Using VASP with PBEsol, effective electron mass and band gap were computed for 15 crystals of 5 elements, and these values make up the table below. All geometries come from an earlier relaxation with PBE. Unlike the other columns, the mean atomic mass comes from the chemical formula, not from the calculations.

```
crystal,structure,mean atomic mass (u),electron mass (mₑ),band gap (eV)
Mg2Zn2Cd2Se5S,P3m1,69.3,0.12,0.91
Cs2SnPbI5Cl,Pmmm,126.2,0.15,0.95
K4Na2Al2As3P,Cm,42.7,0.16,1.05
K4Na2Al2AsP3,Cm,35.3,0.19,1.28
Cs2SnPbICl5,Pmmm,89.6,0.25,1.11
Sr4Zr2SnPbO12,P4/m,52.5,0.38,1.72
HfSiGe2N4O2,P1,44.0,0.44,2.75
YSc2Al2InN6,P1,36.0,0.47,2.36
YSc2AlIn2N6,C2,43.3,0.48,1.52
LuSc3Al2Ga2O12,R3,34.8,0.49,4.27
CsRbTl2Bi4O8,C2,99.4,0.70,2.13
HfSi4Ge2SnO16,C2,33.8,0.75,3.68
ZrHfSiGeO8,Pm,41.5,0.80,3.72
ScAl2GaB2N6,Cm,22.9,0.92,2.64
ZrHfTi2N4O2,P1,45.3,1.41,1.65
```

The effective electron mass ranges from 0.12 mₑ for Mg2Zn2Cd2Se5S up to 1.41 mₑ for ZrHfTi2N4O2. If the rows are compared pairwise, the one with the larger effective electron mass usually also has the larger band gap.

Compare ZrHfTi2N4O2 with HfSiGe2N4O2. With 1.41 mₑ against 0.44 mₑ, ZrHfTi2N4O2 has the larger effective electron mass, and still its band gap is smaller: 1.65 eV against 2.75 eV. Likewise, compare ScAl2GaB2N6 with LuSc3Al2Ga2O12. The effective electron mass of ScAl2GaB2N6 is larger (0.92 mₑ versus 0.49 mₑ), and still its band gap of 2.64 eV is smaller than that of LuSc3Al2Ga2O12, which is 4.27 eV. If only the 4 crystals that contain hafnium are taken, the mean effective electron mass is 0.85 mₑ. Without them it is 0.39 mₑ. Usually the band gaps obtained with PBEsol fall below the measured ones. As for making these crystals, the calculations leave the question open. Some of them exist only on paper.